Computed elastic constant C11 and mean nearest-neighbour distance of crystals of space group P-6m2

Using PET-OMat-S in UPET 0.3.1, we calculated the elastic constant C11 and mean nearest-neighbour distance of 14 crystals of space group P-6m2, which the table below summarizes. The mean atomic mass is not a calculated result but follows directly from the chemical formula.

| crystal | mean atomic mass (u) | C11 (GPa) | mean nearest-neighbour distance (Å) |
|---|---|---|---|
| Rb2HfCdSe4 | 97.22 | 37 | 2.780 |
| NbRu4MoC6 | 55.43 | 465 | 2.163 |
| TiNbC2 | 41.20 | 365 | 2.246 |
| Lu2NiSi3 | 82.15 | 171 | 2.524 |
| W2MoC3 | 83.28 | 668 | 2.205 |
| TiGa2Ag | 73.80 | 144 | 2.778 |
| Zn3Pt3Sn2 | 127.35 | 75 | 2.723 |
| Pt4SiGe | 146.84 | 219 | 2.545 |
| Zr6AlSiC4 | 54.20 | 291 | 2.404 |
| Ti4GaBiC2 | 61.77 | 240 | 2.344 |
| AlInFe2Cu2 | 63.43 | 179 | 2.448 |
| Al5GaN6 | 24.06 | 343 | 1.915 |
| Mn2AlAs3 | 60.27 | 95 | 2.545 |
| KAgMo2C2 | 60.48 | 202 | 2.318 |

The elastic constant C11 spans from 37 GPa for Rb2HfCdSe4 to 668 GPa for W2MoC3. A higher elastic constant C11 is, in most cases, accompanied by a smaller mean nearest-neighbour distance.

W2MoC3 departs from this trend. Its elastic constant C11 is higher than that of Al5GaN6 (668 GPa against 343 GPa), yet its mean nearest-neighbour distance is larger (2.205 Å against 1.915 Å). A second exception is found for Pt4SiGe and AlInFe2Cu2. Pt4SiGe has the higher elastic constant C11 of the two (219 GPa against 179 GPa), yet its mean nearest-neighbour distance is larger than that of AlInFe2Cu2 (2.545 Å against 2.448 Å).